**The elastic constant C13, elastic constant C44 and maximum zone-centre phonon frequency without LO shift of crystals of space group R-3m compared**

For this exercise we take 8 crystals of space group R-3m and tabulate their elastic constant C13, elastic constant C44 and maximum zone-centre phonon frequency without LO shift, values that were calculated with MACE-MPA-0 using MACE 0.3.16.

```
crystal   C13 (GPa)  C44 (GPa)  max. phonon at Γ, no LO shift (cm⁻¹)
NaAg7O4        52.5        4.4                                   493
Li4MgP2        10.5        4.6                                   460
Mg5TeS4        37.5       39.4                                   345
Ge7Se5S2       51.5       53.2                                   217
Ni3Pd         121.9       79.5                                   272
Ta2Al3Co      109.9      104.0                                   456
CrMoN2        161.7      120.5                                   486
SiGe5N8        72.1      144.2                                   804
```

In this set of crystals, knowing the elastic constant C44 tells us little about the maximum zone-centre phonon frequency without LO shift.